# Computed effective electron mass and effective hole mass for a set of crystals that contain magnesium

The effective electron mass and effective hole mass given here for 10 crystals that contain magnesium were obtained by calculation, with PBE as the method and CP2K as the code. Before these calculations, the crystal structures had been relaxed with a different method, r2SCAN. The mean atomic mass is taken from the chemical formula and does not depend on the calculations.

```
crystal             mean atomic mass (u)  electron mass (mₑ)  hole mass (mₑ)
Y2Mg3Sb4 (P-43m)                      82                0.39            0.34
Mg2Cd4Se3S3 (P3m1)                    69                0.13            0.40
Mg3Zn2Cd3S8 (Pm)                      50                0.18            0.51
MgSc2PbO6 (Imm2)                      42                0.41            1.11
LaMgAlO4 (I4mm)                       36                0.34            1.77
Mg2SiGeSn2O10 (Cm)                    34                0.32            2.98
Mg2GeSnO6 (Cc)                        34                0.36            4.71
Mg2GeSnO6 (R3)                        34                0.31            1.93
MgSiSnO5 (Amm2)                       31                0.36            2.74
Mg2SiGeO6 (Cc)                        25                0.44            3.80
```

The two properties tend to move in opposite directions: where the effective hole mass is larger, the mean atomic mass is usually lower. The comparison between Mg2GeSnO6 (Cc) and MgSiSnO5 departs from this pattern, since Mg2GeSnO6 (Cc) has the larger effective hole mass, 4.71 mₑ against 2.74 mₑ, while its mean atomic mass is higher, 34 u against 31 u. Of the crystals in the table, Mg2GeSnO6 (Cc) has the largest effective hole mass, at 4.71 mₑ, and Y2Mg3Sb4 the smallest effective hole mass, at 0.34 mₑ. For the 7 entries that contain oxygen, the effective hole mass averages 2.72 mₑ, compared with 0.42 mₑ for all other entries.